Point defects in crystals that contain oxygen: distance to the site's neighbours and gap between filled and empty levels

Listed are 12 point defects in crystals that contain oxygen and their distance to the site's neighbours and gap between filled and empty levels. The calculations used WC and were carried out in GPAW.

| crystal | crystal structure | defect | mean distance to neighbours (Å) | gap between filled and empty levels (eV) |
|---|---|---|---|---|
| CaLi2SiO4 | I-42m | Ge-doped, cell of 32 atoms | 1.78 | 4.758 |
| In2CdO4 | spinel | 25% Ga | 2.05 | 1.005 |
| CaSb2O6 | P-31m | 16.7% N | 2.07 | 0.967 |
| LiNbO2 | P6_3/mmc | 25% Se | 2.61 | 0.911 |
| HfO2 | P4_2/nmc | 25% W | 2.04 | 0.853 |
| ZnO | zinc blende | 12.5% Pb | 2.24 | 0.700 |
| HfSiO4 | I4_1/amd | 25% Re | 1.87 | 0.254 |
| LiH2BrO | Cmcm | 25% Te | 2.44 | 0.000 |
| CsSbO3 | cubic perovskite | 25% Sn | 2.13 | 0.000 |
| WO3 | ReO3 type | 16.7% N | 1.94 | 0.000 |
| TiSi2O6 | C222 | 16.7% F | 1.77 | 0.000 |
| Y2O3 | P-3m1 | 11.1% As | 2.74 | 0.000 |

Compare Ge-doped CaLi2SiO4 and TiSi2O6 with 16.7% F. Their distances to the site's neighbours nearly match at 1.78 Å and 1.77 Å, while their gaps between filled and empty levels are 4.758 eV and 0.000 eV. The distance to the site's neighbours and the gap between filled and empty levels show no clear relation in this table.